Computed formation energy, density and volume per atom of crystals of three elements

I ran rev-vdW-DF2 calculations in VASP 6.6.1 for 6 crystals of three elements, and the table gives their formation energy, density and volume per atom. Mean atomic masses are taken from the formulas and are not calculated results.

```
crystal,structure,formation energy (eV/atom),density (g/cm³),mean atomic mass (u),volume per atom (Å³)
NiPt3O8,P-3m1,-0.6529,9.44,64,11.321
GaIn3S4,Cm,-0.6145,4.42,68,25.448
SiPbSe3,R3m,-0.2533,6.20,94,25.276
CaTl2C2,P-3m1,0.9151,8.74,95,17.966
CdSnSe2,P4mm,-0.2469,5.94,97,27.222
GePb3C2,P3m1,1.1763,8.66,120,22.945
```

In this set, NiPt3O8 has the highest density and GaIn3S4 the lowest density, with values of 9.44 g/cm³ and 4.42 g/cm³. The volume per atom and the density tend to move in opposite directions in this set. An exception to this is CdSnSe2. Its volume per atom (27.222 Å³) is larger than that of GaIn3S4 (25.448 Å³), yet its density (5.94 g/cm³) is higher than the 4.42 g/cm³ of GaIn3S4. Density is mean atomic mass over volume per atom, so CdSnSe2 can be denser than GaIn3S4 while taking more room per atom. Its atoms are heavier on average, 97 u against 68 u.